The values in the table are the formation energy, elastic constant C44 and shear modulus of 15 crystals of space group P-3m1 that contain nitrogen, each calculated with MACE-MPA-0 in MACE.

| crystal | formation energy (eV/atom) | C44 (GPa) | shear modulus (GPa) |
|---|---|---|---|
| WMo2N3 | −0.34 | 204.5 | 216.2 |
| CrMo3N4 | −0.41 | 189.6 | 191.8 |
| HfW3Mo2N6 | −0.43 | 183.3 | 181.6 |
| VWN2 | −0.60 | 163.7 | 162.0 |
| HfTi2N3 | −1.78 | 165.8 | 150.0 |
| HfMo2N3 | −0.64 | 145.0 | 141.8 |
| TiVN2 | −1.25 | 134.6 | 140.4 |
| Zr2VN3 | −1.45 | 117.6 | 112.6 |
| HfMo2CN2 | −0.74 | 78.3 | 96.8 |
| Y2InN3 | −1.06 | 76.0 | 86.7 |
| HfCrN2 | −0.86 | 55.7 | 84.0 |
| Nb4CS2N | −0.91 | 101.7 | 82.7 |
| Nb6CN2 | −0.70 | 61.0 | 77.2 |
| Li2SnN2 | −0.28 | 73.0 | 68.8 |
| Zr2CN4 | −1.07 | 30.9 | 39.2 |

At one end of the range was WMo2N3, with an elastic constant C44 of 204.5 GPa. At the other was Zr2CN4, with 30.9 GPa. Where the shear modulus was higher, the elastic constant C44 was usually higher too. The tendency did not hold for Y2InN3 and Nb4CS2N. Although Y2InN3 had the higher shear modulus, 86.7 GPa against 82.7 GPa, its elastic constant C44 was lower (76.0 GPa against 101.7 GPa).